The values in this table are calculated outward shift of the neighbours, defect formation energy and maximum shift of a host atom for 13 point defects in crystals that contain aluminium, obtained with PET-OMAD-S as implemented in UPET.

```
crystal	crystal structure	defect	mean outward shift of neighbours (Å)	defect formation energy (eV)	max. shift of a host atom (Å)
Al2Ga	C2/m	Ga-on-Al antisite (next to 6 Al and 6 Ga), cell of 36 atoms	0.0	0.07	0.03
Ti2NbAl9	C2/m	Al vacancy (site 4 of 4), cell of 23 atoms	0.0	2.20	0.03
AlGaAsN	P3m1	Ga-on-Al antisite (4-fold site), cell of 32 atoms	0.0	0.25	0.04
Al2Cu	CdI2 type	Cu-on-Al antisite, cell of 27 atoms	0.0	-0.29	0.05
AlInCu2O4	P2/m	Cu vacancy (site 2 of 2), cell of 31 atoms	0.1	1.14	0.10
Ti4Nb3Al9	P4/mmm	Nb-on-Al antisite (next to 8 Al and 4 Ti), cell of 32 atoms	0.0	-0.53	0.11
Al4CuPt	I422	Al-on-Cu antisite, cell of 24 atoms	0.1	0.57	0.12
BaAl4	I4/mmm	Al vacancy (5-fold site), cell of 44 atoms	-0.1	1.09	0.17
AlNiCu	Imm2	Al vacancy, cell of 26 atoms	0.0	2.50	0.20
AlIn2N3	Imm2	N vacancy (next to 1 Al), cell of 29 atoms	0.2	1.61	0.20
Al8BC5	R-3m	C-on-Al antisite (site 3 of 4), cell of 42 atoms	-0.3	3.04	0.42
AlInSbAs	Pmm2	Al vacancy, cell of 31 atoms	-0.4	2.33	0.52
Al2Ga2AsN3	Pm	N vacancy (site 1 of 3), cell of 31 atoms	-0.1	2.90	1.38
```

- Where the maximum shift of a host atom is larger, the defect formation energy is mostly higher too.
- Compare the Nb-on-Al antisite in Ti4Nb3Al9 and the Al vacancy in Ti2NbAl9: the maximum shift of a host atom is 0.11 Å for the Nb-on-Al antisite in Ti4Nb3Al9 and 0.03 Å for the Al vacancy in Ti2NbAl9, while the defect formation energy is -0.53 eV and 2.20 eV. So the crystal with the larger maximum shift of a host atom here has the lower defect formation energy.
- Of the crystals, 3 contain arsenic. Their mean maximum shift of a host atom is 0.65 Å, compared with 0.14 Å for the remainder.

The defects are in the neutral charge state, and their energies are given for exchange of atoms with the pure elements.